# Table of density and volume per atom, crystals that contain cadmium

Calculated values of density and volume per atom follow for 10 crystals that contain cadmium. Method: MACE-MPA-0. Program: MACE. Unlike the other columns, mean atomic mass is not a calculated value. It is set by the formula.

```
crystal    structure  density (g/cm³)  volume per atom (Å³)  mean atomic mass (u)
In2CdTe4         I-4              5.4                 37.14                121.78
MnCdTe2        P-3m1              6.5                 27.12                105.64
MgZnCd2O4       Pmmm              6.5                 12.03                 47.31
Zn4CdO5           Cm              5.7                 13.20                 45.39
Na2CdGeO4       Pmm2              5.1                 12.03                 36.88
CdHg2Te3          C2              7.4                 33.70                149.40
K4ZnCd3O6         P1              4.2                 18.40                 46.79
CaCdAsCl       P-6m2              3.8                 28.98                 65.72
CdCuPb2O4     P4/mmm              8.0                 17.03                 81.79
HgCdTe2        P-4m2              6.4                 36.89                142.05
```

Mean volume per atom: 14.54 Å³ for the 5 crystals that contain oxygen, 32.77 Å³ for the rest. Sorting by mean atomic mass roughly sorts by volume per atom too. A higher mean atomic mass mostly means a larger volume per atom. Compare CdHg2Te3 and In2CdTe4. Mean atomic mass: 149.40 u and 121.78 u. Volume per atom: 33.70 Å³ and 37.14 Å³. So CdHg2Te3 has the higher mean atomic mass but the smaller volume per atom.